### Fermi velocity and volume per atom across crystals of space group P3m1

For 7 crystals of space group P3m1 the Fermi velocity and volume per atom were computed with LDA, using Quantum ESPRESSO 7.5, and the results are listed below. The mean atomic mass column comes from the chemical formula alone, not from the calculations.

```
crystal,mean Fermi velocity (×10⁵ m/s),volume per atom (Å³),mean atomic mass (u)
WTeSe,3.474,21.9,130.1
PtSeS,4.345,17.8,102.0
TaNbSi,5.586,16.8,100.6
ZrNbN2,2.715,13.6,53.0
HfMoC,2.245,13.5,95.5
CdNiO2,1.779,12.8,50.8
HfMoCN,3.678,10.7,75.1
```

The mean atomic mass and the volume per atom broadly move together here. A higher mean atomic mass usually means a larger volume per atom, though not in every case. The trend does not hold everywhere. HfMoC has a higher mean atomic mass than ZrNbN2 (95.5 u vs. 53.0 u), and still its volume per atom (13.5 Å³) is smaller than that of ZrNbN2 (13.6 Å³). WTeSe has the largest volume per atom, at 21.9 Å³, while HfMoCN has the smallest, at 10.7 Å³.